## Calculated gap between filled and empty levels and maximum atomic spin moment of point defects in crystals that contain oxygen

VASP was used with mBJ to calculate the gap between filled and empty levels and maximum atomic spin moment of 13 point defects in crystals that contain oxygen. The table gives the results. Before these calculations, the structures had been relaxed with PBEsol.

| crystal | crystal structure | defect | gap between filled and empty levels (eV) | max. spin moment of an atom (μB) |
|---|---|---|---|---|
| SrTiO3 | cubic perovskite | 25% In | 0.0 | 0.13 |
| Mg3B2O6 | Pnnm | H interstitial, cell of 45 atoms | 3.8 | 0.23 |
| SiO2 | Pna2_1 | 25% Sb | 2.3 | 0.26 |
| MgO | rock salt | Sb-doped, cell of 32 atoms | 0.0 | 0.28 |
| TiSi3O8 | Immm | F-doped, cell of 36 atoms | 0.0 | 0.41 |
| Ta2O5 | Pbam | As-doped, cell of 28 atoms | 2.6 | 0.49 |
| ZnO | Imm2 | 25% N, −4.5% biaxial strain in the (110) plane | 0.5 | 0.49 |
| HfO2 | P2_12_12 | 12.5% N | 3.6 | 0.60 |
| SnSiO4 | Cmmm | N-doped, cell of 24 atoms | 3.5 | 0.63 |
| Si3GeO8 | Cmmm | N-doped, cell of 24 atoms | 3.7 | 0.65 |
| ZrGePb2O6 | I4mm | 8.33% N | 0.0 | 0.73 |
| TiNi2O4 | spinel | 25% Al | 0.0 | 1.71 |
| MnHO2 | P2_1/c | 25% Zn | 1.1 | 3.59 |

Here the gap between filled and empty levels does not follow the maximum atomic spin moment in any clear pattern. The maximum atomic spin moment ranges from 0.13 μB for SrTiO3 with 25% In to 3.59 μB for MnHO2 with 25% Zn.